Substitution energy, distance to the site's neighbours and change in volume per atom of point defects in crystals that contain tellurium

The table lists the substitution energy, distance to the site's neighbours and change in volume per atom of 18 point defects in crystals that contain tellurium. All values were calculated with rVV10 in the unnamed code.

```
crystal,crystal structure,defect,substitution energy (eV),mean distance to neighbours (Å),change in volume (%)
Ta2W2TeS7,P3m1,"P-doped, cell of 36 atoms",2.1,2.48,-0.041
Ga4Te3S,Cm,"Fe-doped, cell of 32 atoms",1.9,2.55,-0.674
WMo3Te4S4,P3m1,"Re-doped, cell of 36 atoms",1.5,2.59,-0.076
Sc2GeTe2Se2,R3m,"P-doped, cell of 28 atoms",1.4,2.51,-1.026
MoTeSe,P-6m2,"Bi-doped, cell of 24 atoms",1.2,2.92,0.111
GeBi2Te4,R-3m,"Hg-doped, cell of 28 atoms",0.9,3.22,-1.578
Hf2Te3Se,P3m1,"As-doped, cell of 24 atoms",0.8,2.66,0.943
WMo3Te7Se,P3m1,"Cr-doped, cell of 48 atoms",0.7,2.69,-0.303
As2Te3,R-3m,"S-doped, cell of 35 atoms",0.6,3.16,0.890
In3Te4,R-3m,"Ge-doped, cell of 28 atoms",0.5,3.04,-0.627
Zn3In2Te6,P3m1,"Hg-doped, cell of 33 atoms",0.5,2.88,-0.273
Sb2Te3,R-3m,"Mn-doped, cell of 35 atoms",0.4,2.88,-1.692
MoTe2,P6_3/mmc,"V-doped, cell of 24 atoms",0.1,2.72,-0.532
Bi3SbTe5Se,R3m,"I-doped, cell of 40 atoms",0.0,3.25,1.929
Zr3Te2,I4/mmm,"Br-doped, cell of 25 atoms",-0.3,2.92,-0.630
W2TeSe3,Imm2,"V-doped, cell of 24 atoms",-0.4,2.54,-0.458
ZrMo3Te8,Pm,"Br-doped, cell of 24 atoms",-0.6,2.88,0.560
Sn2Sb2Te4S,P-3m1,"Br-doped, cell of 36 atoms",-0.6,3.27,0.273
```

The change in volume per atom ranges from -1.692 % for Mn-doped Sb2Te3 to 1.929 % for I-doped Bi3SbTe5Se. No clear relation between the distance to the site's neighbours and the change in volume per atom is apparent in these data. Although Hg-doped GeBi2Te4 and I-doped Bi3SbTe5Se have similar distances to the site's neighbours, 3.22 Å and 3.25 Å, their changes in volume per atom of -1.578 % and 1.929 % are clearly different.

Defect energies are given for neutral defects, with atoms exchanged with the pure elements.